For 16 crystals that contain antimony I calculated the effective electron mass, formation energy and mean nearest-neighbour distance with PBEsol, using VASP, and collected the results in the table below. Only the mean atomic mass is not a result of the calculations, since it is just the formula weight divided by the number of atoms.

| crystal | structure | electron mass (mₑ) | mean atomic mass (u) | formation energy (eV/atom) | mean nearest-neighbour distance (Å) |
|---|---|---|---|---|---|
| NbSbO5 | Cmc2_1 | 1.45 | 42.1 | -1.999 | 1.948 |
| Li7SbO6 | R3 | 0.66 | 19.0 | -1.928 | 1.921 |
| LiSbSO | R3m | 0.48 | 44.2 | -0.995 | 2.421 |
| Al2In3Sb2P3 | Cm | 0.07 | 73.5 | -0.198 | 2.485 |
| Al2GaSbP2 | Cm | 0.34 | 51.2 | -0.333 | 2.409 |
| K3Na3Sb2O8 | P2 | 0.39 | 34.9 | -1.644 | 2.173 |
| Sb2O3 | Pccn | 0.52 | 58.3 | -1.407 | 2.021 |
| Al8SbAs6P | Pmm2 | 0.23 | 51.1 | -0.393 | 2.449 |
| Al5Sb2As3 | Cm | 0.33 | 60.3 | -0.280 | 2.503 |
| ZnSiSbAs | C2 | 0.06 | 72.5 | -0.026 | 2.457 |
| Na3Li3Sb2 | P-6m2 | 0.12 | 41.7 | -0.472 | 2.923 |
| HfSnPb4Sb2O13 | Cm | 0.31 | 75.1 | -1.810 | 2.076 |
| Li2SbAsO6 | R-3 | 0.46 | 30.7 | -1.727 | 1.906 |
| GaAlSb2 | Ima2 | 0.04 | 85.1 | -0.111 | 2.655 |
| K2NbSbO6 | P4/mmm | 0.23 | 38.9 | -2.144 | 2.152 |
| K4NaCuSb2 | R-3m | 0.17 | 60.8 | -0.304 | 3.120 |

On the whole, mean nearest-neighbour distance and effective electron mass move in opposite directions here. Where the mean nearest-neighbour distance is larger, the effective electron mass is usually smaller. Compare LiSbSO with HfSnPb4Sb2O13. Although LiSbSO has the larger mean nearest-neighbour distance, 2.421 Å against 2.076 Å, its effective electron mass of 0.48 mₑ is larger than that of HfSnPb4Sb2O13, 0.31 mₑ.